Here we look at 14 films with (110) faces. For each one, the table gives the mean nearest-neighbour distance and surface energy, calculated with PBEsol using the unnamed plane-wave code.

| crystal | crystal structure | film | mean nearest-neighbour distance (Å) | surface energy (J/m²) |
|---|---|---|---|---|
| CsCl(110) | CsCl type | 11.5 Å | 3.47 | 0.168 |
| MgSc(110) | CsCl type | 15.1 Å | 3.06 | 1.157 |
| Nb8In(110) | I4/mmm | 6.9 Å | 2.77 | 2.709 |
| ScTaRu2(110) | Heusler | 8.9 Å | 2.61 | 2.560 |
| ZnTe(110) | zinc blende | 10.7 Å | 2.59 | 0.338 |
| AlCoAgPt(110) | F-43m | 8.6 Å | 2.56 | 1.499 |
| AlCo(110) | CsCl type | 4.0 Å | 2.45 | 2.545 |
| TiNi4Mo(110) | C2/m | 5.0 Å | 2.40 | 2.958 |
| GaP(110) | zinc blende | 15.4 Å | 2.34 | 0.892 |
| Na2PS3(110) | C2/m | 5.6 Å | 2.28 | 0.179 |
| CuCl(110) | zinc blende | 11.2 Å | 2.23 | −0.099 |
| ZnCdO2(110) | P4/mmm | 4.5 Å | 2.13 | 0.575 |
| LaTaO4(110) | Cmc2_1 | 11.4 Å | 1.99 | 0.887 |
| Ag2O3(110) | Fdd2 | 12.1 Å | 1.98 | 1.459 |

The largest mean nearest-neighbour distance belongs to CsCl(110) (3.47 Å), and the smallest to Ag2O3(110) (1.98 Å). The mean nearest-neighbour distance does not follow the surface energy in any clear way for these crystals.